Using PET-MAD-S 1.6 calculations run in UPET, the mean nearest-neighbour distance and density were determined for 6 crystals of space group Pa-3 that contain tellurium. The results are shown below. The mean atomic mass given in the table is not a calculated result but follows directly from the chemical formula.

\begin{tabular}{lrrr}
\hline
crystal & mean nearest-neighbour distance (Å) & density (g/cm³) & mean atomic mass (u) \\
\hline
PtTe2 & 2.766 & 10.026 & 150.1 \\
ReTe2 & 2.694 & 10.628 & 147.1 \\
IrTe2 & 2.691 & 10.688 & 149.1 \\
OsTe2 & 2.672 & 10.998 & 148.5 \\
RuTe2 & 2.668 & 8.852 & 118.8 \\
NiTe2 & 2.644 & 7.923 & 104.6 \\
\hline
\end{tabular}

On the whole, the mean nearest-neighbour distance follows the mean atomic mass, with crystals of higher mean atomic mass mostly showing a larger mean nearest-neighbour distance. A counterexample is provided by IrTe2, whose mean atomic mass of 149.1 u is higher than the 147.1 u of ReTe2, while its mean nearest-neighbour distance of 2.691 Å is smaller than that of ReTe2, which is 2.694 Å. The mean nearest-neighbour distance ranges from 2.644 Å for NiTe2 to 2.766 Å for PtTe2.